**Computed values of change in volume per atom and distance to the site's neighbours for point defects in crystals that contain arsenic**

For 14 point defects in crystals that contain arsenic, the change in volume per atom and distance to the site's neighbours were calculated with PET-OMat-S in UPET, and the results are collected in the following table.

| crystal | crystal structure | defect | change in volume (%) | mean distance to neighbours (Å) |
|---|---|---|---|---|
| Al4Sb3As | I-42m | 6.25% Pb | 2.103 | 2.914 |
| LiMnAs | P4/nmm | Cu-doped, cell of 24 atoms | −0.362 | 2.721 |
| Al4GaSb2As3 | R3m | Mg-doped, cell of 30 atoms | 0.914 | 2.676 |
| In6Sb5As | P-4m2 | Si-doped, cell of 24 atoms | −1.574 | 2.661 |
| Ga2AsP | P3m1 | In-doped, cell of 36 atoms | 1.339 | 2.606 |
| Al2AsP | Cm | Sn-doped, cell of 72 atoms | 0.887 | 2.594 |
| In4As3P | Cm | 8.33% Si | −0.303 | 2.593 |
| NbAs | I4_1md | P-doped, cell of 36 atoms | −0.536 | 2.587 |
| Al2In5AsP6 | Imm2 | 10% Sn | 0.361 | 2.559 |
| Al7As4P3 | C2 | Ge-doped, cell of 28 atoms | 0.017 | 2.443 |
| GaAs | I-4m2 | Si-doped, +3% biaxial strain in the (001) plane, cell of 32 atoms | −0.050 | 2.439 |
| Al5GaAs6 | P3m1 | 4.17% Si | −0.128 | 2.408 |
| BAs | zinc blende | 3.7% Te | 1.069 | 2.237 |
| Ga4AsN3 | P-43m | Al-doped, cell of 32 atoms | −0.490 | 2.052 |

The largest distance to the site's neighbours in the table is found for Al4Sb3As with 6.25% Pb (2.914 Å), and the smallest distance to the site's neighbours for Al-doped Ga4AsN3 (2.052 Å). The values of the distance to the site's neighbours are scattered without apparent order when they are set against the change in volume per atom. The mean distance to the site's neighbours is 2.750 Å among the 3 crystals that contain antimony and 2.476 Å among the remaining ones.